This table lists mean nearest-neighbour distance and surface energy for 8 films with (100) faces that contain sulfur, all calculated with SevenNet-l3i5 in SevenNet.

```
crystal        crystal structure    film  mean nearest-neighbour distance (Å)  surface energy (J/m²)
BaZnSO(100)                 Cmcm   9.8 Å                                 2.25                  0.548
CoSbS(100)                Pmn2_1   3.6 Å                                 2.29                  0.677
Sn7Se5S2(100)               C2/m   8.4 Å                                 2.73                  0.220
Pb5Se4S(100)                Immm   8.7 Å                                 2.84                  0.224
TlS(100)                  I4/mcm  11.5 Å                                 2.78                  0.117
Cd3TeSeS(100)               Imm2   8.9 Å                                 2.61                  0.237
MnCdS2(100)               Pmn2_1   6.1 Å                                 2.40                  0.345
Pb7Se2S5(100)               C2/m   8.2 Å                                 2.76                  0.267
```

The range of surface energy runs from 0.117 J/m² for TlS(100) up to 0.677 J/m² for CoSbS(100). Mean nearest-neighbour distance and surface energy mostly pull in opposite directions in this table.

CoSbS(100) and BaZnSO(100) don't follow the trend. The mean nearest-neighbour distance of CoSbS(100) is 2.29 Å, that of BaZnSO(100) 2.25 Å, yet CoSbS(100) has the higher surface energy: 0.677 J/m² against 0.548 J/m². Of the crystals listed, 4 contain selenium. Their surface energy averages 0.237 J/m², against 0.422 J/m² for the remaining ones.